### Films with (110) faces: computed band gap and ionisation energy

We calculate the band gap and ionisation energy of 8 films with (110) faces with r2SCAN, using the unnamed plane-wave code, and collect the results in the table below. We first relax all structures with PBEsol and then run the calculations on them.

```
crystal         crystal structure                    film  band gap (eV)  ionisation energy (eV)
ScNiSb(110)          half-Heusler                  14.9 Å           0.15                   3.901
NbVO4(110)                 I4_1md                   4.7 Å           0.60                   5.455
Ge3Sn(110)                   C2/m        11.9 Å, H-capped           0.73                   4.545
Pb4TeSe2S(110)               P4mm                  12.3 Å           0.98                   4.475
GaCuSe2(110)                I-42d                  13.8 Å           1.19                   5.236
SiGe(110)                    C2/c         9.9 Å, H-capped           1.58                   4.920
CdTe(110)             zinc blende                   9.2 Å           1.92                   5.523
TiO2(110)                       –  12 Å, O at the surface           2.67                   7.082
```

The ionisation energy is highest for TiO2(110), at 7.082 eV, and lowest for ScNiSb(110), at 3.901 eV. The table shows a tendency for the ionisation energy to increase with the band gap. A comparison of Pb4TeSe2S(110) and NbVO4(110) runs against this tendency. Pb4TeSe2S(110) has the larger band gap of the two (0.98 eV against 0.60 eV), while its ionisation energy (4.475 eV) is lower than that of NbVO4(110) (5.455 eV).